**Calculated formation energy, bulk modulus and volume per atom of crystals that contain gallium**

Calculations with PBEsol in VASP supplied the formation energy, bulk modulus and volume per atom of the 10 crystals that contain gallium shown in the table.

```
crystal,formation energy (eV/atom),bulk modulus (GPa),volume per atom (Å³)
La3GaN4 (Pm-3m),-0.85,130,16.65
GaIn3S4 (Pm),-0.54,34,22.24
AlGaIn3As5 (R3m),-0.24,60,26.01
AlGa3SbP3 (R3m),-0.30,74,22.15
GaSe (rock salt),-0.39,71,20.01
MgGa3InCdO8 (R3m),-1.91,161,11.58
Al2GaBN4 (I-4),-1.09,231,9.38
Al3GaInAs5 (Cm),-0.35,68,23.83
GaIn2Cu3O6 (C2/m),-1.24,144,12.73
MgZnGa4O8 (F-43m),-2.07,181,10.43
```

The formation energy and the volume per atom tend to rise together in this table. Take Al2GaBN4 and MgGa3InCdO8. The formation energy of Al2GaBN4 is higher, -1.09 eV/atom against -1.91 eV/atom, but its volume per atom, 9.38 Å³, is smaller than that of MgGa3InCdO8, 11.58 Å³. Of all entries, the highest formation energy belongs to AlGaIn3As5 (-0.24 eV/atom) and the lowest formation energy to MgZnGa4O8 (-2.07 eV/atom). The 3 crystals that contain oxygen have a mean formation energy of -1.74 eV/atom. For the others, the mean is -0.54 eV/atom.

Calculations of this kind do not establish whether all of these crystals can be synthesized, and some of them exist only as theoretical structures.